For 9 crystals that contain gallium we have calculated the band gaps with LDA, using Quantum ESPRESSO 7.5, and the results are collected in the following table. The structures used here are not relaxed with the present method but had been relaxed earlier with rev-vdW-DF2. The mean atomic mass in the table is not a result of the calculations. It follows directly from the formula.

| crystal | structure | mean atomic mass (u) | band gap (eV) |
|---|---|---|---|
| Ga2PBr | R3m | 63 | 1.2 |
| Ga2PCl | R3m | 51 | 1.6 |
| GaPSe3 | R-3 | 68 | 0.0 |
| Ga2PI | R3m | 74 | 0.4 |
| GaInSbN | R3m | 80 | 0.0 |
| AlGaB2N4 | Pmm2 | 22 | 2.4 |
| Ga2Te2Se | R3m | 95 | 0.0 |
| GaCI | P-3m1 | 70 | 0.0 |
| Ga2PF | R3m | 47 | 0.8 |

The band gap tends to run against the mean atomic mass. Crystals whose mean atomic mass is higher mostly show a smaller band gap, though not in every case. Exceptions exist, and Ga2PI and GaPSe3 provide one. Although Ga2PI has the higher mean atomic mass of the two, 74 u against 68 u, its band gap of 0.4 eV is larger than that of GaPSe3, 0.0 eV. With LDA, calculated band gaps tend to come out smaller than the measured values.